Calculations with LDA in Quantum ESPRESSO 7.5 were carried out for 9 point defects in crystals that contain oxygen. The table lists the resulting distance to the site's neighbours, change in volume per atom and maximum gap near the Fermi level.

```
crystal	crystal structure	defect	mean distance to neighbours (Å)	change in volume (%)	max. gap near the Fermi level (eV)
WO3	P4/nmm	F-doped, −0.8% biaxial strain in the (001) plane, cell of 32 atoms	1.970	-0.35	0.662
SnO2	rutile	12.5% N, +3% biaxial strain in the (001) plane	2.109	0.93	0.391
Li7TaO6	R3	7.14% Ni	2.090	1.11	0.865
WSeO	P-6m2	12.5% Nb	2.131	-0.70	0.209
ZrTi3O8	Pm	6.25% F	1.929	0.84	3.237
Mg2TiO4	P4_122	Cl-doped, cell of 28 atoms	2.411	3.65	3.487
Mg3Zn5O8	Pm	20% Ga	1.904	1.95	0.931
Zr2SiGeO8	I-4	Hf-doped, cell of 24 atoms	2.173	-0.35	4.203
BaZrO3	cubic perovskite	14.3% Nb	2.007	-1.08	2.967
```

The largest maximum gap near the Fermi level in the table belonged to Hf-doped Zr2SiGeO8, at 4.203 eV, and the smallest to WSeO with 12.5% Nb, at 0.209 eV. The data showed no consistent trend between the change in volume per atom and the maximum gap near the Fermi level. The mean maximum gap near the Fermi level was 3.469 eV among the 3 crystals that contain zirconium and 1.091 eV among the rest.